## Calculated minimum direct gaps of crystals that contain gallium

For 8 crystals that contain gallium, the minimum direct gaps were calculated in GPAW 26.7.0 at the PBEsol level and are listed in the table. Before these calculations, all structures had been relaxed with PBE. Only the mean atomic mass is not a calculated value. It is derived from the formula.

```
crystal    structure  mean atomic mass (u)  minimum direct gap (eV)
LuGa2InO6         R3                 52.52                    2.108
GaPO4         P3_121                 27.45                    4.493
Ga2HgS4        P-42m                 66.90                    1.165
ScGaN2          Pmmn                 35.67                    1.428
AlGa2P3           R3                 43.23                    1.424
Sr2GaAgO4     P4/mmm                 52.10                    1.629
GaInAsP        P-4m2                 72.61                    0.145
GaAlN2        Pmc2_1                 31.18                    2.838
```

Across the table the minimum direct gap ranges from 0.145 eV for GaInAsP to 4.493 eV for GaPO4. The minimum direct gap and the mean atomic mass tend to move in opposite directions: where the minimum direct gap is larger, the mean atomic mass is usually lower. Compare LuGa2InO6 and ScGaN2: the minimum direct gap of LuGa2InO6 is larger (2.108 eV against 1.428 eV), while its mean atomic mass of 52.52 u is higher than the 35.67 u of ScGaN2. Averaged over the 3 crystals that contain oxygen, the minimum direct gap is 2.743 eV. For the rest it is 1.400 eV.

Some of these crystals exist only on paper, and calculations of this kind cannot tell whether they can be made.